### Table of volume per atom, formation energy and density for crystals that contain titanium

Below are the volume per atom, formation energy and density of 14 crystals that contain titanium. All values come from PBEsol calculations run in SIESTA.

| crystal | structure | volume per atom (Å³) | formation energy (eV/atom) | density (g/cm³) |
|---|---|---|---|---|
| TiSi | zinc blende | 23.6 | 0.708 | 2.67 |
| Ca3TiAs2C | P-6m2 | 22.3 | −0.420 | 3.51 |
| TiInF4 | P-43m | 21.7 | −2.613 | 3.04 |
| ZrHf2TiSi4 | Pm | 16.4 | −0.921 | 7.69 |
| Ti2AlPt | P3m1 | 15.8 | −0.463 | 8.37 |
| TiPt3Si3Ge | Pm | 15.5 | −0.606 | 10.57 |
| TiSi | CsCl type | 14.8 | −0.364 | 4.27 |
| TiZnPt2 | Heusler | 14.7 | −0.821 | 14.22 |
| Ti2TaVSi4 | Pmm2 | 14.2 | −0.472 | 6.42 |
| LaTi2BiO6 | R32 | 12.1 | −2.806 | 7.41 |
| SrTi2PbO6 | Fm-3m | 12.0 | −2.965 | 6.74 |
| Ti3SiC2 | P6_3/mmc | 11.8 | −0.962 | 4.58 |
| HfTi3O8 | C2/m | 10.8 | −3.398 | 5.75 |
| TiV2MoN4 | P-3m1 | 9.1 | −1.455 | 6.91 |

TiSi (zinc blende) has the largest volume per atom, 23.6 Å³, while TiV2MoN4 has the smallest, 9.1 Å³. The volume per atom and the formation energy tend to rise together: a larger volume per atom usually goes with a higher formation energy. Compare TiInF4 and Ti2TaVSi4: the volume per atom is 21.7 Å³ for TiInF4 and 14.2 Å³ for Ti2TaVSi4, while the formation energy is −2.613 eV/atom and −0.472 eV/atom. So the crystal with the larger volume per atom here has the lower formation energy. At nearly equal volume per atom, 12.0 Å³ for SrTi2PbO6 and 11.8 Å³ for Ti3SiC2, the two crystals differ clearly in formation energy, with −2.965 eV/atom and −0.962 eV/atom.